**Worked example: density, maximum zone-centre phonon frequency without LO shift and lattice parameter a of crystals of space group R3m that contain tellurium**

The values in the table are not measured but calculated: density, maximum zone-centre phonon frequency without LO shift and lattice parameter a for 6 crystals of space group R3m that contain tellurium, obtained with PBE in SIESTA.

| crystal | density (g/cm³) | max. phonon at Γ, no LO shift (cm⁻¹) | a (Å) |
|---|---|---|---|
| HgZnTe2 | 6.4 | 169 | 4.56 |
| ZnCdTe2 | 5.3 | 163 | 4.56 |
| HgPbTe2 | 6.5 | 126 | 4.74 |
| SrLi4TeC | 3.3 | 491 | 4.28 |
| HgPb3Te4 | 6.1 | 132 | 4.72 |
| ZnCd4TeSe4 | 5.2 | 220 | 4.40 |

The largest lattice parameter a in the table is that of HgPbTe2, at 4.74 Å. At the other end stands SrLi4TeC, with 4.28 Å. Crystals with a larger lattice parameter a mostly have a lower maximum zone-centre phonon frequency without LO shift. Of the crystals in the table, 3 contain mercury. Their mean lattice parameter a is 4.67 Å, compared with 4.41 Å for all the others.